**Computed band gaps for crystals that contain hafnium**

The values in this table come from MS2 calculations in GPAW 26.7.0 and cover the band gaps of 8 crystals that contain hafnium. All calculations use structures relaxed beforehand with LDA. We take the mean atomic mass from the formula, not from the calculations.

```
crystal   structure  band gap (eV)  mean atomic mass (u)
HfS2       P4_2/nmc           0.80                    81
HfGeO4         Cmmm           2.05                    53
HfTiO4        I-4m2           2.75                    48
HfS2         Pca2_1           1.29                    81
HfC       rock salt           0.00                    95
Hf2Ta3         C2/m           0.00                   180
HfTaNbC3       P3m1           0.00                    81
KLaHf2O6       Pmm2           3.86                    63
```

For the 3 crystals that contain oxygen, the mean band gap comes to 2.89 eV. The remaining crystals average 0.42 eV. Where the mean atomic mass is higher, the band gap is mostly smaller. Counter to this tendency, the band gap of KLaHf2O6 (3.86 eV) is larger than that of HfGeO4 (2.05 eV), even though the mean atomic mass of KLaHf2O6 is higher (63 u vs 53 u).